**Computed minimum direct gaps of crystals that contain gallium**

This table collects calculated values of minimum direct gaps for 11 crystals that contain gallium. The calculations used HSE06 as implemented in VASP 6.6.1. The calculations start from structures relaxed with another method, r2SCAN. The formula alone fixes the mean atomic mass listed in the table.

```
crystal      structure  mean atomic mass (u)  minimum direct gap (eV)
AlGa2In2Sb5        R3m                   100                      0.3
GaInSbP           Pmm2                    84                      0.4
Ga6Sb3As2P          Cm                    80                      0.4
AlGaInSb3         P3m1                    96                      0.5
Ga2In3As5           C2                    86                      0.7
GaBP2            P-4m2                    36                      1.5
Al4GaSb5           I-4                    79                      1.9
Sc3Al2GaN6        Pmm2                    29                      2.1
GaAlN2            P3m1                    31                      4.2
GaAl3N4            R3m                    26                      4.5
LaGaO3            R-3c                    51                      5.6
```

The mean atomic mass mostly falls as the minimum direct gap rises. One exception is LaGaO3. Its minimum direct gap of 5.6 eV exceeds the 2.1 eV of Sc3Al2GaN6, but its mean atomic mass (51 u) is higher than that of Sc3Al2GaN6 (29 u). The comparison of Ga2In3As5 and Ga6Sb3As2P likewise runs against the tendency. Ga2In3As5 has a minimum direct gap of 0.7 eV, which is larger than the 0.4 eV of Ga6Sb3As2P. Its mean atomic mass of 86 u is nevertheless higher than the 80 u of Ga6Sb3As2P. The calculations leave open whether each of these crystals can be made. Some exist only as proposals on paper.